Computed volume per atom, elastic constant C33 and elastic constant C44 of crystals of space group P4_2/nmc

The calculations covered 7 crystals of space group P4_2/nmc. They were done in MACE with MACE-MPA-0+D3(BJ). The table records the volume per atom, elastic constant C33 and elastic constant C44 for each.

```
crystal  volume per atom (Å³)  C33 (GPa)  C44 (GPa)
HfO2                   11.023        302       11.1
ZrO2                   11.530        314       13.4
SiS2                   20.351         32       11.8
GeS2                   21.981         10        2.0
SnS2                   25.140         26       13.5
CdI2                   39.555         16        9.4
HgI2                   40.509         10        2.9
```

A larger volume per atom generally went with a lower elastic constant C33. This was a tendency, not a strict rule. CdI2 went against this. Its volume per atom was larger than that of GeS2 (39.555 Å³ against 21.981 Å³). Yet its elastic constant C33 was higher: 16 GPa against 10 GPa. The series SiS2 20.351 Å³, GeS2 21.981 Å³, SnS2 25.140 Å³ replaced one element by the next in its group. Each step raised the volume per atom. Of all the crystals, HgI2 reached the largest volume per atom: 40.509 Å³. HfO2 had the smallest volume per atom: 11.023 Å³.